This table records the net spin moment per atom and density of states near the Fermi level calculated for 6 crystals that contain selenium. VASP 6.6.1 was used with revTPSS throughout. The crystal structures had been relaxed with PBE+D3(BJ) before these calculations. The column of mean atomic mass was derived from the formulas alone.

<table>
<tr><th>crystal</th><th>structure</th><th>net moment per atom (μB)</th><th>mean atomic mass (u)</th><th>DOS within 0.2 eV of the Fermi level (states/eV per atom)</th></tr>
<tr><td>FeSe2</td><td>CdI2 type</td><td>0.5</td><td>71.26</td><td>1.0</td></tr>
<tr><td>VPtSe2S2</td><td>P-3m1</td><td>0.2</td><td>78.01</td><td>0.5</td></tr>
<tr><td>VPtSe4</td><td>P2/m</td><td>0.2</td><td>93.65</td><td>0.5</td></tr>
<tr><td>FeSe2</td><td>P6_3/mmc</td><td>0.6</td><td>71.26</td><td>0.5</td></tr>
<tr><td>ReWSeS3</td><td>P3m1</td><td>0.1</td><td>90.87</td><td>0.5</td></tr>
<tr><td>HfVSe2S2</td><td>P-3m1</td><td>0.2</td><td>75.25</td><td>0.4</td></tr>
</table>

The largest net spin moment per atom in the table, 0.6 μB, was found for FeSe2 (P6_3/mmc). The smallest, 0.1 μB, was found for ReWSeS3. In most cases, a larger net spin moment per atom went with a lower mean atomic mass. One counterexample was VPtSe4, whose net spin moment per atom of 0.2 μB was larger than that of ReWSeS3, at 0.1 μB. Its mean atomic mass, 93.65 u, was nevertheless higher than the 90.87 u found for ReWSeS3.